**Density of states near the Fermi level, surface energy and work function of films with (001) faces that contain silicon**

For each of 9 films with (001) faces that contain silicon the table gives density of states near the Fermi level, surface energy and work function from PBE calculations run in Quantum ESPRESSO.

```json
[
  {"crystal": "TiSi(001)", "crystal structure": "Pnma", "film": "7.5 Å", "DOS within 0.2 eV of the Fermi level (states/eV per atom)": 1.1, "surface energy (J/m²)": 2.432, "work function (eV)": 4.07},
  {"crystal": "PdWSi(001)", "crystal structure": "Pnma", "film": "7.5 Å", "DOS within 0.2 eV of the Fermi level (states/eV per atom)": 0.5, "surface energy (J/m²)": 1.726, "work function (eV)": 4.59},
  {"crystal": "PdSi(001)", "crystal structure": "P2_13", "film": "7.3 Å", "DOS within 0.2 eV of the Fermi level (states/eV per atom)": 0.3, "surface energy (J/m²)": 0.577, "work function (eV)": 4.59},
  {"crystal": "TiCoSi(001)", "crystal structure": "Pnma", "film": "3.4 Å", "DOS within 0.2 eV of the Fermi level (states/eV per atom)": 1.2, "surface energy (J/m²)": 2.420, "work function (eV)": 3.90},
  {"crystal": "IrSi(001)", "crystal structure": "Pnma", "film": "6.3 Å", "DOS within 0.2 eV of the Fermi level (states/eV per atom)": 0.4, "surface energy (J/m²)": 2.069, "work function (eV)": 4.83},
  {"crystal": "ZrSi2(001)", "crystal structure": "Cmcm", "film": "9.2 Å", "DOS within 0.2 eV of the Fermi level (states/eV per atom)": 0.4, "surface energy (J/m²)": 1.511, "work function (eV)": 4.30},
  {"crystal": "LaMnSi2(001)", "crystal structure": "Cmcm", "film": "4.0 Å", "DOS within 0.2 eV of the Fermi level (states/eV per atom)": 0.6, "surface energy (J/m²)": 1.340, "work function (eV)": 3.48},
  {"crystal": "TaSi2(001)", "crystal structure": "Fddd", "film": "8.7 Å", "DOS within 0.2 eV of the Fermi level (states/eV per atom)": 0.9, "surface energy (J/m²)": 2.277, "work function (eV)": 4.33},
  {"crystal": "LaNiSi2(001)", "crystal structure": "Cmcm", "film": "4.1 Å", "DOS within 0.2 eV of the Fermi level (states/eV per atom)": 0.8, "surface energy (J/m²)": 1.320, "work function (eV)": 3.66}
]
```

Crystals with a higher surface energy tend to have a higher density of states near the Fermi level. Not every pair fits. Although the surface energy of IrSi(001) is higher than that of LaNiSi2(001) (2.069 J/m², 1.320 J/m²), its density of states near the Fermi level, 0.4 states/eV per atom, is lower than the 0.8 states/eV per atom of LaNiSi2(001). The density of states near the Fermi level is highest for TiCoSi(001) (1.2 states/eV per atom) and lowest for PdSi(001) (0.3 states/eV per atom).